Calculated maximum zone-centre phonon frequency without LO shift, Young's modulus and elastic constant C44 of crystals that contain sulfur

For 8 crystals that contain sulfur, the maximum zone-centre phonon frequency without LO shift, Young's modulus and elastic constant C44 given below were calculated with PET-OMat-S, using UPET. Whether each of these crystals can be prepared is not determined by such calculations. Some are known only as theoretical structures.

```
crystal     structure  max. phonon at Γ, no LO shift (cm⁻¹)  Young's modulus (GPa)  C44 (GPa)
LiYS2           I-42d                                   314                  19.88       12.6
Cd3Hg2SeS4        R3m                                   276                  44.44       14.3
Zn3Hg5Se7S        R3m                                   245                  48.21       16.7
Hg2SeS           R-3m                                   161                  55.68       21.6
Ca3Se2S         P-6m2                                   280                  75.21       26.7
PtS          P4_2/mmc                                   450                  92.39       31.9
MgCo4S6           R-3                                   421                 148.57       56.9
GaCo3SnS2        R-3m                                   439                 161.32       55.0
```

GaCo3SnS2 has the highest Young's modulus in the table, 161.32 GPa. The lowest value, 19.88 GPa, belongs to LiYS2. In general, the elastic constant C44 is higher where the Young's modulus is higher. GaCo3SnS2 and MgCo4S6 are one exception. GaCo3SnS2 has the higher Young's modulus of the two, 161.32 GPa compared with 148.57 GPa, while its elastic constant C44, 55.0 GPa, is lower than that of MgCo4S6, 56.9 GPa. The 3 crystals in the table that contain mercury differ in mean Young's modulus from the others: 49.44 GPa compared with 99.47 GPa.